**Computed values for crystals that contain gallium: minimum direct gap and volume per atom**

For 7 crystals that contain gallium, the minimum direct gap and volume per atom were calculated with PBE, using VASP, and are collected in the table below. The mean atomic mass is not a result of the calculations. It follows directly from the chemical formula.

```
crystal	minimum direct gap (eV)	volume per atom (Å³)	mean atomic mass (u)
GaHO2 (P2_13)	2.44	7.82	25.7
Al4GaN5 (R3m)	3.04	10.87	24.8
LiGaIr4O8 (F-43m)	0.30	11.81	69.5
NbGaSn2O6 (P4/mmm)	0.93	12.77	49.6
Ga2InN3 (I-4m2)	0.54	13.10	49.4
Ga10SbAsP8 (Pm)	0.26	21.95	57.1
Ga3In4P7 (R3m)	0.52	24.04	63.2
```

On the whole, the volume per atom and the minimum direct gap move in opposite directions: where the volume per atom is larger, the minimum direct gap is mostly smaller. An exception can be seen in Ga2InN3 and LiGaIr4O8. With a volume per atom of 13.10 Å³ against 11.81 Å³, Ga2InN3 has the larger volume per atom, and still its minimum direct gap is larger: 0.54 eV against 0.30 eV for LiGaIr4O8.

Because PBE usually gives slightly larger volumes than measured, the densities here are likely slightly too low.